### Calculated formation energy, lattice parameter b, transverse speed of sound and mean nearest-neighbour distance for crystals of space group Imma that contain oxygen

The table below lists formation energy, lattice parameter b, transverse speed of sound and mean nearest-neighbour distance for 10 crystals of space group Imma that contain oxygen. All values were calculated with SevenNet-0 in SevenNet 0.13.0.

| crystal | formation energy (eV/atom) | b (Å) | transverse speed of sound (km/s) | mean nearest-neighbour distance (Å) |
|---|---|---|---|---|
| LaLuO3 | −3.5754 | 8.543 | 2.77 | 2.229 |
| YAlO3 | −3.3235 | 7.507 | 4.08 | 1.978 |
| ScAlO3 | −3.2345 | 7.495 | 4.62 | 1.934 |
| Ba2ZrHfSO5 | −3.0491 | 8.452 | 3.35 | 2.299 |
| BaZrTi2O7 | −3.0338 | 7.475 | 3.63 | 2.037 |
| CaTa2SnO7 | −2.6703 | 7.559 | 3.38 | 2.078 |
| ScZnGaO4 | −2.3450 | 6.197 | 3.47 | 2.034 |
| MgZnGeO4 | −1.9569 | 5.967 | 3.82 | 1.890 |
| BaPbO3 | −1.7476 | 8.669 | 1.92 | 2.310 |
| Sn2BiSbO7 | −1.4669 | 7.546 | 2.97 | 2.145 |

- For transverse speed of sound, ScAlO3 is at the top with 4.62 km/s. BaPbO3 is at the bottom with 1.92 km/s.
- Crystals with a larger mean nearest-neighbour distance mostly have a lower transverse speed of sound. It is a tendency, not a strict rule.
- Against this, YAlO3 has a larger mean nearest-neighbour distance than MgZnGeO4 (1.978 Å against 1.890 Å). Its transverse speed of sound, 4.08 km/s, is higher than that of MgZnGeO4, 3.82 km/s.
- Ba2ZrHfSO5 and BaPbO3 have nearly the same mean nearest-neighbour distance, 2.299 Å and 2.310 Å. Their transverse speed of sound differs clearly, 3.35 km/s against 1.92 km/s.